# Crystals of space group Pbam that contain rhodium, lattice parameter a and lattice parameter b

I calculated the lattice parameter a and lattice parameter b of 15 crystals of space group Pbam that contain rhodium with PBE in VASP 6.6.1, and the table below lists the results. The mean atomic mass is not a result of the calculations. It follows directly from the formula.

```
crystal,a (Å),b (Å),mean atomic mass (u)
FeRh4Ge2Sn,5.704,10.73,91.4
Co2Ni2RhC2,6.849,7.10,51.7
Ti3Rh5,5.408,10.50,82.3
Li2FeRh2C2,5.956,8.68,42.8
Li2NiRh2Si2,6.876,9.76,47.8
CoRh4Pb2P,6.211,10.72,114.5
Fe2Au2Rh3P,5.119,10.53,105.7
Mn2Ga2Rh3As,5.432,10.19,79.1
Co2Cu2RhB2,6.137,8.63,52.8
Nb3Co2Rh3,5.493,10.97,88.2
Ti3Co2Rh3,5.311,10.26,71.3
NdHf2Co2Rh3,6.003,10.28,116.0
Al2Ni2Rh3P,5.345,9.96,63.9
Zn2Ni2RhC2,6.787,8.71,53.6
V2Rh3Sn2As,5.553,10.52,90.4
```

In this set the lattice parameter b is smallest for Co2Ni2RhC2 (7.10 Å) and largest for Nb3Co2Rh3 (10.97 Å). As a rule, a larger lattice parameter b goes with a higher mean atomic mass in this table. An exception I find is Nb3Co2Rh3, whose lattice parameter b (10.97 Å) is larger than that of NdHf2Co2Rh3 (10.28 Å) while its mean atomic mass (88.2 u) is lower than that of NdHf2Co2Rh3 (116.0 u).